### Calculated density and volume per atom of crystals that contain selenium

We calculated the density and volume per atom of 17 crystals that contain selenium with rev-vdW-DF2, using CP2K, and collected the results in this table. Unlike the other columns, the mean atomic mass is simply worked out from each formula. These calculations don't settle whether all of the crystals can be made, and some have so far appeared only on paper.

| crystal | structure | density (g/cm³) | mean atomic mass (u) | volume per atom (Å³) |
|---|---|---|---|---|
| Mg4Se3S | P-43m | 2.9 | 45.8 | 26.26 |
| CdSe4S | Pmn2_1 | 4.0 | 76.7 | 32.02 |
| ZrTiSe2S2 | P3m1 | 4.5 | 60.2 | 22.29 |
| BaYSe2F | P4/mmm | 4.9 | 80.6 | 27.35 |
| Al2Ge2Se5 | P-3m1 | 4.9 | 66.0 | 22.39 |
| As2Se3 | C2/m | 5.3 | 77.4 | 24.30 |
| InSe | R3m | 5.3 | 96.9 | 30.42 |
| HfSnSeS3 | Cm | 5.5 | 78.7 | 23.58 |
| GeSnSe2 | R3m | 5.6 | 87.3 | 25.96 |
| ZrHfSnSe6 | P3m1 | 6.2 | 95.8 | 25.86 |
| ZrHfSe4 | I-4m2 | 6.2 | 97.6 | 26.02 |
| ZrHfTe2Se2 | P2/m | 6.6 | 113.8 | 28.44 |
| WSnSe4 | Pmn2_1 | 6.8 | 103.1 | 25.34 |
| TaNb2MoSe8 | Pmm2 | 6.8 | 91.2 | 22.18 |
| Hf5Se7S3 | Cm | 7.1 | 102.8 | 23.93 |
| ZrHfWSe6 | P3m1 | 7.3 | 103.0 | 23.58 |
| HfPtTe2Se2 | P2/m | 8.3 | 131.1 | 26.17 |

The density and the mean atomic mass mostly move together, so a higher density usually means a higher mean atomic mass. TaNb2MoSe8 doesn't follow this tendency: its density is higher than that of ZrHfSe4 (6.8 g/cm³ against 6.2 g/cm³), yet its mean atomic mass is lower (91.2 u against 97.6 u). Although its atoms are heavier, ZrHfSe4 is less dense than TaNb2MoSe8. This comes down to volume per atom, which is 26.02 Å³ for ZrHfSe4 and 22.18 Å³ for TaNb2MoSe8. Density is mean atomic mass over volume per atom, and here the difference in volume outweighs the difference in mass. At 8.3 g/cm³, the density of HfPtTe2Se2 is the highest density here. The lowest density is that of Mg4Se3S, at 2.9 g/cm³.